## Computed Debye temperature, shear modulus and bulk modulus in crystals that contain germanium

For 10 crystals that contain germanium I calculated the Debye temperature, shear modulus and bulk modulus with PET-MAD-S 1.6, using UPET, and the following table sets out the results. I have included the mean atomic mass, but it was not calculated in the same sense as the other columns. It comes from the formula alone.

<table>
<tr><th>crystal</th><th>elastic Debye temperature (K)</th><th>shear modulus (GPa)</th><th>bulk modulus (GPa)</th><th>mean atomic mass (u)</th></tr>
<tr><td>WMoSi2Ge2 (Amm2)</td><td>547</td><td>153</td><td>184</td><td>80.20</td></tr>
<tr><td>HfTi2VSi4Ge4 (C222)</td><td>504</td><td>96</td><td>129</td><td>60.67</td></tr>
<tr><td>Si6Ge5C (P31m)</td><td>490</td><td>62</td><td>93</td><td>45.31</td></tr>
<tr><td>Li4La4Si5Ge (Cm)</td><td>359</td><td>41</td><td>61</td><td>56.89</td></tr>
<tr><td>Pd3PtSi3Ge (Pm)</td><td>359</td><td>65</td><td>147</td><td>83.90</td></tr>
<tr><td>YRe2GeC (Cmcm)</td><td>325</td><td>68</td><td>190</td><td>109.19</td></tr>
<tr><td>Pd6Si2Ge (P-6)</td><td>284</td><td>42</td><td>164</td><td>85.26</td></tr>
<tr><td>CaGa2GeTe (P6_3mc)</td><td>271</td><td>29</td><td>46</td><td>75.95</td></tr>
<tr><td>GePb4C3 (Amm2)</td><td>220</td><td>30</td><td>63</td><td>117.18</td></tr>
<tr><td>GeSn6Pb9 (R3m)</td><td>139</td><td>14</td><td>36</td><td>165.61</td></tr>
</table>

I find the highest shear modulus for WMoSi2Ge2, at 153 GPa, and the lowest for GeSn6Pb9, at 14 GPa. Broadly, I see Debye temperature and shear modulus rising and falling together here, in the sense that a higher Debye temperature tends to come with a higher shear modulus. Compare Si6Ge5C and YRe2GeC. The Debye temperature is 490 K for Si6Ge5C and 325 K for YRe2GeC, the shear modulus 62 GPa and 68 GPa. Here the crystal with the higher Debye temperature has the lower shear modulus, contrary to the trend. Of the crystals in the table, 6 contain silicon. Their mean shear modulus is 76 GPa, against 35 GPa for the remaining ones.